Calculated minimum direct gap and minimum optical phonon frequency of crystals that contain scandium

Listed below are 9 crystals that contain scandium with their minimum direct gap and minimum optical phonon frequency. These are calculated values, obtained with LDA in Quantum ESPRESSO 7.5.

| crystal | structure | minimum direct gap (eV) | min. optical phonon at Γ (cm⁻¹) |
|---|---|---|---|
| ScGaCu2O4 | P-3m1 | 1.8 | 50.73 |
| Sc5GaN6 | P-62m | 0.7 | 56.91 |
| ScAlCu2O4 | P-3m1 | 2.1 | 59.83 |
| Sc3Ga2N5 | C2/m | 1.4 | 90.45 |
| Sc2Al3GaN6 | P3m1 | 1.8 | 104.35 |
| ScZnAlO4 | R3m | 3.3 | 108.60 |
| YScAl2N4 | P2/m | 0.6 | 123.86 |
| ScInO3 | R3c | 3.0 | 143.77 |
| ScNiSb | half-Heusler | 1.4 | 211.76 |

The highest minimum optical phonon frequency belongs to ScNiSb (211.76 cm⁻¹), and the lowest minimum optical phonon frequency to ScGaCu2O4 (50.73 cm⁻¹). In this table, the minimum optical phonon frequency and the minimum direct gap do not appear to be related in any clear way. The 4 crystals that contain gallium have a mean minimum optical phonon frequency of 75.61 cm⁻¹, the others one of 129.56 cm⁻¹.